Crystals that contain cobalt: minimum optical phonon frequency, shear modulus, elastic constant C33 and formation energy

The following values of the minimum optical phonon frequency, shear modulus, elastic constant C33 and formation energy refer to 9 crystals that contain cobalt and were obtained from MACE-MPA-0 calculations performed with MACE.

\begin{tabular}{lrrrrr}
\hline
crystal & structure & min. optical phonon at Γ (cm⁻¹) & shear modulus (GPa) & C33 (GPa) & formation energy (eV/atom) \\
\hline
NbAlCoRh & P4mm & 114 & 86.2 & 324.5 & -0.58 \\
BaCoPtAs2 & I-4m2 & 54 & 22.8 & 54.9 & -0.62 \\
FeCo2Ni4Pt & P-4m2 & 118 & 102.8 & 296.6 & -0.05 \\
Al3Co & R-3m & 95 & 42.0 & 215.5 & -0.17 \\
Co3Rh2Ru & P3m1 & 73 & 116.9 & 396.1 & 0.08 \\
MnFeCo & I4mm & 130 & 66.2 & 148.4 & 0.02 \\
Co5Ru3 & P3m1 & 54 & 116.7 & 413.4 & 0.12 \\
Nb3Co2Cu & P4/mmm & 71 & 44.9 & 208.1 & -0.03 \\
CoNiSi2P2 & R3m & 74 & 22.4 & 187.8 & -0.29 \\
\hline
\end{tabular}

Among the crystals listed, Co3Rh2Ru has the highest shear modulus, at 116.9 GPa, and CoNiSi2P2 the lowest, at 22.4 GPa. The shear modulus and the elastic constant C33 tend to increase together: where the shear modulus is higher, the elastic constant C33 is mostly higher too. The tendency does not hold for MnFeCo and Al3Co. With a shear modulus of 66.2 GPa, MnFeCo exceeds Al3Co (42.0 GPa) in this respect, but its elastic constant C33 of 148.4 GPa is lower than that of Al3Co, which is 215.5 GPa. Whether each of these crystals can actually be synthesized is not shown by such calculations. Some are known only as hypothetical structures.